### Band gap and ionisation energy of films that contain mercury, a worked exercise

Here 8 films that contain mercury are set out with their band gap and ionisation energy. None of these figures is measured: each was computed with PBE in SIESTA 5.4.2. It should be borne in mind that the atomic positions and cell shapes come from a prior relaxation with PBEsol.

| crystal | crystal structure | film | band gap (eV) | ionisation energy (eV) |
|---|---|---|---|---|
| HgPb3Te3Se(010) | Amm2 | 6.1 Å | 0.603 | 4.39 |
| CdHg2Te3(11-20) | P3m1 | 9.2 Å | 1.144 | 5.03 |
| MgHg4Te5(100) | I-4m2 | 6.9 Å | 1.155 | 4.91 |
| HgTe(10-10) | wurtzite | 4.0 Å | 1.357 | 5.01 |
| ZnHgSe2(11-20) | P3m1 | 8.3 Å | 1.532 | 5.67 |
| MgHgO2(11-20) | P3m1 | 5.1 Å | 1.579 | 5.15 |
| MgZnHgTe3(11-20) | P3m1 | 9.0 Å | 1.782 | 5.26 |
| Zn3CdHgS5(11-20) | R3m | 7.8 Å | 2.132 | 5.99 |

Crystals with a larger band gap tend, on the whole, to have a higher ionisation energy as well. Compare MgHg4Te5(100) with CdHg2Te3(11-20): MgHg4Te5(100) has the larger band gap, 1.155 eV as against 1.144 eV, and yet its ionisation energy (4.91 eV) is lower than that of CdHg2Te3(11-20) (5.03 eV). If we group together the 3 crystals that contain zinc, their ionisation energies average 5.64 eV. The other crystals average 4.90 eV.